Summary of Debye temperature, Young's modulus and longitudinal speed of sound for crystals that contain arsenic

The following table gives the Debye temperature, Young's modulus and longitudinal speed of sound of 14 crystals that contain arsenic, as calculated in UPET with PET-OMat-S.

```
crystal              elastic Debye temperature (K)  Young's modulus (GPa)  longitudinal speed of sound (km/s)
Al2Ga2SbAs2P (Aem2)                            339                     93                                 5.1
Al4GaAs5 (Cm)                                  368                     99                                 5.5
Si3As4 (P-43m)                                 365                     97                                 5.1
CaBe2AsP (C2/m)                                504                    121                                 6.6
Al2Ga4As3P3 (Pm)                               383                    107                                 5.6
Al4Cu2AsPSe4 (C222)                            334                     84                                 5.2
KPd2As2 (P4/mmm)                               258                     76                                 3.9
GaIn4Sb3As2 (Cm)                               212                     57                                 3.7
AlGa2InAsP3 (Pm)                               361                     98                                 5.4
Al4SbAs3 (Amm2)                                348                     89                                 5.4
Al2AgAsSe2 (I-4m2)                             264                     62                                 4.4
AlGaInAs3 (Cc)                                 295                     82                                 4.6
MgMn6Ga3As3 (P-6m2)                            438                    181                                 5.6
Ga4As3 (R-3m)                                  125                     17                                 3.2
```

The Young's modulus ranges from 17 GPa for Ga4As3 to 181 GPa for MgMn6Ga3As3. The Debye temperature and the Young's modulus mostly move in the same direction. A crystal with a higher Debye temperature usually also has a higher Young's modulus. Comparing Si3As4 with AlGa2InAsP3 shows an exception. The Debye temperature of Si3As4 is higher (365 K against 361 K), while its Young's modulus is lower (97 GPa against 98 GPa). Not all of these crystals are known to be makeable. Some exist only on paper, and calculations of this kind do not settle the question.